# Crystals that contain zinc compared by Poisson's ratio, bulk modulus, shear modulus and effective electron mass

For 15 crystals that contain zinc, the table gives Poisson's ratio, bulk modulus, shear modulus and effective electron mass. The values come from PBEsol calculations that I run in VASP.

```
crystal,structure,Poisson's ratio,bulk modulus (GPa),shear modulus (GPa),electron mass (mₑ)
TiZnO3,C2/m,0.3517,126,41.6,1.43
MgZnMo2O8,P2,0.3642,145,43.2,1.41
ZnCdRh4O8,F-43m,0.3849,189,47.2,0.91
Hf4Zn3SnO12,Im-3,0.3149,204,86.3,0.83
ZnCdC2N4,P-3m1,0.3961,108,24.2,0.69
Mg3ZnO4,Cm,0.3450,126,43.5,0.31
Sr2ZnTeO6,Fm-3m,0.2813,140,71.8,0.24
CaZn3O4,P3m1,0.4240,120,19.1,0.22
BaSrZnTeO6,F-43m,0.2887,135,66.6,0.21
LiZnN,P2_1/c,0.2521,77,45.8,0.14
Zn4TeSeS2,Amm2,0.3052,66,29.5,0.12
MgZn5Se6,Pmm2,0.3185,62,25.7,0.11
Mg2ZnAl3Sb3Te3,Cm,0.3056,46,20.7,0.10
Zn4Te3Se,Pm,0.3015,53,24.5,0.10
Zn2Cd4Te5Se,Pmm2,0.3361,46,16.9,0.06
```

I see a tendency for the bulk modulus to be higher in crystals whose effective electron mass is larger. Against this tendency, ZnCdC2N4 has a larger effective electron mass than BaSrZnTeO6 (0.69 mₑ against 0.21 mₑ) and yet a lower bulk modulus (108 GPa against 135 GPa). The mean bulk modulus is 148 GPa among the crystals that contain oxygen (there are 8) and 65 GPa among the others.